**Computed Poisson's ratio, density, volume per atom and bulk modulus across crystals of space group Cm**

For this table we calculated the Poisson's ratio, density, volume per atom and bulk modulus of 6 crystals of space group Cm, using PET-MAD-S 1.6 as implemented in UPET 0.3.1.

<table>
<tr><th>crystal</th><th>Poisson's ratio</th><th>density (g/cm³)</th><th>volume per atom (Å³)</th><th>bulk modulus (GPa)</th></tr>
<tr><td>Zn4TeS3</td><td>0.3004</td><td>4.64</td><td>21.727</td><td>66</td></tr>
<tr><td>Mg6Te5Se</td><td>0.3339</td><td>3.69</td><td>32.362</td><td>37</td></tr>
<tr><td>Nb2AsP</td><td>0.2530</td><td>7.23</td><td>16.756</td><td>162</td></tr>
<tr><td>SiGe2Sn3</td><td>0.2734</td><td>5.18</td><td>28.283</td><td>51</td></tr>
<tr><td>Mg2SeS</td><td>0.3430</td><td>2.71</td><td>24.477</td><td>52</td></tr>
<tr><td>Sn2Pb4TeSe2S3</td><td>0.2796</td><td>6.93</td><td>28.925</td><td>35</td></tr>
</table>

Crystals with a larger volume per atom tend to have a lower bulk modulus, though not in every case. The trend does not hold for Mg6Te5Se and Sn2Pb4TeSe2S3. Mg6Te5Se has a larger volume per atom than Sn2Pb4TeSe2S3 (32.362 Å³ and 28.925 Å³). Its bulk modulus of 37 GPa is still higher than the 35 GPa of Sn2Pb4TeSe2S3.

If you sort by bulk modulus, Nb2AsP comes out on top with 162 GPa, while Sn2Pb4TeSe2S3 sits at the bottom with 35 GPa. If you split the table, the 3 crystals that contain selenium come to a mean bulk modulus of 41 GPa, compared with 93 GPa for the rest.